Computed density, formation energy and mean nearest-neighbour distance of crystals of three elements

Here we have 7 crystals of three elements. Their density, formation energy and mean nearest-neighbour distance were computed with r2SCAN, using VASP.

| crystal | density (g/cm³) | formation energy (eV/atom) | mean nearest-neighbour distance (Å) |
|---|---|---|---|
| TiVGe2 (Immm) | 6.72 | −0.3015 | 2.56 |
| MgScAu6 (P-6m2) | 14.67 | −0.5137 | 2.90 |
| ScAuTe2 (R-3m) | 6.30 | −0.8443 | 2.66 |
| Hf3SnS8 (R-3m) | 5.42 | −1.4483 | 2.55 |
| Ti3AsO2 (P-3m1) | 5.78 | −1.8681 | 2.23 |
| VSnO4 (Pnc2) | 5.96 | −2.2205 | 1.90 |
| NaAlF4 (Cmcm) | 2.97 | −3.6426 | 1.88 |

At one end of the mean nearest-neighbour distance range we find MgScAu6 with 2.90 Å, and at the other end NaAlF4 with 1.88 Å. The formation energy and the mean nearest-neighbour distance move in the same direction for most of these crystals, with a higher formation energy generally meaning a larger mean nearest-neighbour distance. The tendency does not hold for TiVGe2 and MgScAu6. The formation energy is −0.3015 eV/atom for TiVGe2 and −0.5137 eV/atom for MgScAu6, while the mean nearest-neighbour distance is 2.56 Å and 2.90 Å respectively, so the mean nearest-neighbour distance of TiVGe2 is smaller.